**Computed density of states near the Fermi level and maximum atomic spin moment for films that contain cobalt**

Calculations with BEEF-vdW in VASP 6.6.1 gave the density of states near the Fermi level and maximum atomic spin moment of 6 films that contain cobalt, which are listed in the table. All structures were taken from prior relaxations with PBEsol.

| crystal | crystal structure | film | DOS within 0.2 eV of the Fermi level (states/eV per atom) | max. spin moment of an atom (μB) |
|---|---|---|---|---|
| CoNi(11-20) | WC type | 3.7 Å | 1.63 | 1.91 |
| Ti2Co(101) | I4/mmm | 11.3 Å | 1.01 | 0.36 |
| Fe3Co2(001) | I4/mmm | 14.1 Å | 0.87 | 2.91 |
| MnAlCo2(110) | Heusler | 8.0 Å | 0.85 | 3.12 |
| Ta10CoRuMo8(110) | – | 9 Å, Ru at the surface | 0.79 | 0.94 |
| Al5Co4Ru(101) | – | 11 Å, Al at the surface | 0.55 | 1.47 |

CoNi(11-20) had the highest density of states near the Fermi level, at 1.63 states/eV per atom, and Al5Co4Ru(101) the lowest, at 0.55 states/eV per atom. No clear relation between the density of states near the Fermi level and the maximum atomic spin moment appeared in this table.